**A look at crystals that contain tungsten through their band gaps**

None of the numbers in this table were measured. They are the band gaps of 11 crystals that contain tungsten, computed with LDA in Quantum ESPRESSO 7.5. These calculations start from structures that had already been relaxed, using rVV10 rather than the method applied here. Only the mean atomic mass does not come from the calculations, since it is determined by the formula.

```
crystal   structure  band gap (eV)  mean atomic mass (u)
ZnWO4          P2/c           2.72                    52
ZnWO4        I4_1/a           1.86                    52
WMoS4         P-6m2           0.85                    68
WMoSeS3        P3m1           0.46                    76
WS2             R3m           0.96                    83
WSnSe2S2       P3m1           0.00                    87
WMo3Se8       P-6m2           0.80                    92
WMoTe2S2       P3m1           0.43                   100
WMoTe4        P-6m2           0.69                   132
WTe2      CdI2 type           0.00                   146
WTe2         Pmn2_1           0.00                   146
```

Of the crystals in the table, 4 contain tellurium. Their mean band gap is 0.28 eV, against 1.09 eV for the others. On the whole, the band gap and the mean atomic mass move in opposite directions: where the band gap is larger, the mean atomic mass is usually lower. The tendency does not hold everywhere. Compared with WSnSe2S2, WMoTe4 has a larger band gap (0.69 eV against 0.00 eV) but a higher mean atomic mass (132 u against 87 u). The tendency does not hold for WMo3Se8 and WMoSeS3 either. Here WMo3Se8 is the crystal with the larger band gap, 0.80 eV as opposed to 0.46 eV, while its mean atomic mass (92 u) is higher than that of WMoSeS3 (76 u).